Computed maximum atomic spin moment and maximum gap near the Fermi level of point defects in crystals that contain phosphorus

We report maximum atomic spin moment and maximum gap near the Fermi level of 7 point defects in crystals that contain phosphorus, all computed with TPSS using VASP. Before these calculations, each structure was relaxed with r2SCAN.

| crystal | crystal structure | defect | max. spin moment of an atom (μB) | max. gap near the Fermi level (eV) |
|---|---|---|---|---|
| MnAgPO4 | P-1 | Si-doped, cell of 28 atoms | 4.427 | 0.70 |
| BaSnP2O8 | C2/m | 25% Si | 0.510 | 3.94 |
| Al4SbAs2P | P3m1 | Al vacancy (next to 4 As), cell of 31 atoms | 0.232 | 0.72 |
| BPO4 | I-4 | Hg-doped, cell of 48 atoms | 0.188 | 4.19 |
| Al3GaP4 | Amm2 | P vacancy (next to 4 Al), cell of 31 atoms | 0.072 | 0.99 |
| Al5As2P3 | I-4m2 | As vacancy, cell of 49 atoms | 0.042 | 0.69 |
| Al4As3P | P-43m | P vacancy, cell of 31 atoms | 0.041 | 1.30 |

The maximum atomic spin moment is largest for Si-doped MnAgPO4, at 4.427 μB, and smallest for the P vacancy in Al4As3P, at 0.041 μB. No clear trend links the maximum gap near the Fermi level to the maximum atomic spin moment for these crystals.

Averaged over the 3 crystals that contain oxygen, the maximum atomic spin moment is 1.708 μB. The remaining crystals average 0.097 μB. Similar maximum gap near the Fermi level (0.70 eV for Si-doped MnAgPO4, 0.69 eV for the As vacancy in Al5As2P3) does not imply similar maximum atomic spin moment here: 4.427 μB against 0.042 μB.